**The formation energy, mean nearest-neighbour distance and density of crystals of three elements**

The formation energy, mean nearest-neighbour distance and density of 11 crystals of three elements are listed below. They were computed with SevenNet 0.13.0, using SevenNet-l3i5+D3(BJ). Unlike the other columns, the mean atomic mass comes from the formula alone.

| crystal | structure | mean atomic mass (u) | formation energy (eV/atom) | mean nearest-neighbour distance (Å) | density (g/cm³) |
|---|---|---|---|---|---|
| CdHgS2 | P3m1 | 94.3 | −0.446 | 2.55 | 6.1 |
| BiOF | Pbcm | 81.3 | −1.926 | 2.35 | 9.1 |
| Mo4Se3S5 | Pm | 65.1 | −0.880 | 2.44 | 5.9 |
| Zn2Al2Se5 | P-3m1 | 64.4 | −0.657 | 2.44 | 4.8 |
| SrCd3O4 | R-3m | 61.1 | −1.521 | 2.40 | 7.2 |
| MgCdS2 | I-42d | 50.2 | −1.086 | 2.46 | 3.5 |
| ZrGe2O6 | Immm | 36.9 | −1.823 | 1.99 | 6.0 |
| Si5PbC6 | P3m1 | 35.0 | 0.106 | 1.91 | 5.1 |
| MgZn2O3 | Cm | 33.8 | −1.872 | 1.98 | 4.7 |
| SiGeO4 | P-6m2 | 27.5 | −2.130 | 1.64 | 2.4 |
| ZnCO3 | R-3c | 25.1 | −1.453 | 1.46 | 4.3 |

In most cases, a larger mean nearest-neighbour distance goes with a higher mean atomic mass. The tendency fails for MgCdS2 and BiOF. Of the two, MgCdS2 has the larger mean nearest-neighbour distance, with 2.46 Å against 2.35 Å. But the mean atomic mass of MgCdS2 is lower: 50.2 u against 81.3 u. At the top of the range in mean nearest-neighbour distance stands CdHgS2, with 2.55 Å. At the bottom stands ZnCO3, with 1.46 Å.